Computed distance to the site's neighbours and change in volume per atom of point defects in crystals that contain barium

Calculated distance to the site's neighbours and change in volume per atom for 8 point defects in crystals that contain barium are given in the table. The calculations used r2SCAN as implemented in the unnamed code.

```
crystal,crystal structure,defect,mean distance to neighbours (Å),change in volume (%)
BaPd2As2,I4/mmm,"Y-doped, cell of 25 atoms",3.39,-2.84
BaSi2,CdI2 type,25% Sc,3.08,-6.96
Ba3P,P6_3/mcm,"La-doped, cell of 24 atoms",2.79,-2.35
ThBaTe4,C2/m,"S-doped, cell of 36 atoms",2.47,-0.93
BaAl2O4,P6_322,8.33% Pb,2.13,2.47
BaTiO3,R3m,25% Si,2.08,4.08
BaCu3O4,Cmmm,"In-doped, cell of 32 atoms",2.05,1.71
Ba2CoO4,Pnma,"Fe-doped, cell of 28 atoms",1.78,-0.11
```

The change in volume per atom and the distance to the site's neighbours broadly move in opposite directions. Crystals with a larger change in volume per atom mostly have a smaller distance to the site's neighbours. This does not hold for BaAl2O4 with 8.33% Pb and Fe-doped Ba2CoO4. Although the change in volume per atom of BaAl2O4 with 8.33% Pb is larger (2.47 % compared with -0.11 %), its distance to the site's neighbours is larger (2.13 Å compared with 1.78 Å).